**Crystals of space group C2: formation energy and band gap**

For 6 crystals of space group C2, the formation energy and band gap were calculated with PBE+D3(BJ) using VASP, and the results are collected in the table below. The mean atomic mass listed here requires no calculation beyond averaging the atomic masses in the formula.

| crystal | formation energy (eV/atom) | band gap (eV) | mean atomic mass (u) |
|---|---|---|---|
| SiPbI6 | -0.63 | 0.6 | 124.6 |
| SiPbBr6 | -0.91 | 2.0 | 89.3 |
| VAgP2Se6 | -0.23 | 0.0 | 69.5 |
| Sb4S3O3 | -0.76 | 1.5 | 63.1 |
| SiPbCl6 | -1.16 | 3.4 | 56.0 |
| AsP | 0.05 | 0.0 | 52.9 |

Moving down the group within the series SiPbCl6 3.4 eV, SiPbBr6 2.0 eV, SiPbI6 0.6 eV, the band gap goes down each time. On balance, a higher formation energy goes with a smaller band gap in this set. Among the crystals that contain lead, 3 in all, the mean band gap comes to 2.0 eV, whereas the other entries give a mean of 0.5 eV.